Table of formation energy, band gap and volume per atom for crystals that contain lithium

All values in the following table come from PBE calculations in the unnamed plane-wave code and give the formation energy, band gap and volume per atom of 14 crystals that contain lithium. Band gaps calculated with PBE are usually smaller than measured ones.

| crystal | formation energy (eV/atom) | band gap (eV) | volume per atom (Å³) |
|---|---|---|---|
| LiTiPbH6 (P4_2/mmc) | 0.155 | 0.00 | 11.540 |
| LiAu2Sb2 (I4/mmm) | -0.080 | 0.00 | 25.740 |
| CaLiTiH6 (F-43m) | -0.157 | 0.00 | 11.551 |
| SrLi2PbN2 (Fmmm) | -0.153 | 0.00 | 17.823 |
| LiAgO (half-Heusler) | -0.644 | 0.00 | 13.186 |
| Li2TiAl (Heusler) | 0.063 | 0.00 | 14.872 |
| CaLi2Ag3 (P-3m1) | -0.234 | 0.00 | 20.181 |
| LiY6Al (P-6m2) | -0.002 | 0.00 | 28.356 |
| LiSiGe (R3m) | -0.062 | 0.00 | 19.206 |
| LiAgO (I4/mmm) | -1.032 | 1.15 | 13.685 |
| Li2GeSe3 (Cc) | -0.794 | 1.58 | 24.385 |
| Na2LiAgO2 (C2/c) | -1.026 | 1.66 | 15.290 |
| LiYZr2O6 (Amm2) | -3.078 | 3.51 | 14.205 |
| Li6MgO4 (P6_3mc) | -1.857 | 4.32 | 9.319 |

Crystals with a higher formation energy mostly have a smaller band gap, although the trend is not strict. The tendency does not hold for Li2GeSe3 and LiAgO (I4/mmm). Although the formation energy of Li2GeSe3 is higher (-0.794 eV/atom against -1.032 eV/atom), its band gap is larger than that of LiAgO (I4/mmm) (1.58 eV against 1.15 eV). For the 5 crystals that contain oxygen, the formation energy averages -1.527 eV/atom, whereas the other crystals come to -0.140 eV/atom on average.